**Table of density of states near the Fermi level and Fermi velocity for crystals of three elements**

The table lists the density of states near the Fermi level and Fermi velocity of 6 crystals of three elements, calculated with PBE in FLEUR MaX-R8.1. Before the calculations reported here, each structure was relaxed using rev-vdW-DF2. Unlike the other columns, the mean atomic mass requires no calculation beyond the formula.

| crystal | structure | DOS within 0.2 eV of the Fermi level (states/eV per atom) | mean atomic mass (u) | mean Fermi velocity (×10⁵ m/s) |
|---|---|---|---|---|
| HgBiS2 | P3m1 | 0.42 | 118.42 | 4.3 |
| VGe2Bi | R3m | 0.64 | 101.30 | 2.9 |
| VGe2Sb | R3m | 0.81 | 79.49 | 2.4 |
| VGe2As | R3m | 0.64 | 67.78 | 2.8 |
| ZnGeN2 | P-6m2 | 0.35 | 41.51 | 3.1 |
| BSbN2 | P-6m2 | 0.47 | 40.15 | 4.6 |

No crystal in the table exceeds VGe2Sb in density of states near the Fermi level (0.81 states/eV per atom), and none falls below ZnGeN2 (0.35 states/eV per atom). Crystals with a higher density of states near the Fermi level tend to have a lower Fermi velocity.

The trend does not hold for BSbN2 relative to ZnGeN2: density of states near the Fermi level 0.47 states/eV per atom against 0.35 states/eV per atom, Fermi velocity 4.6 ×10⁵ m/s against 3.1 ×10⁵ m/s. The crystal with the higher density of states near the Fermi level thus has the higher Fermi velocity. For the 3 members that contain vanadium, the mean density of states near the Fermi level is 0.70 states/eV per atom. For all other members it is 0.41 states/eV per atom.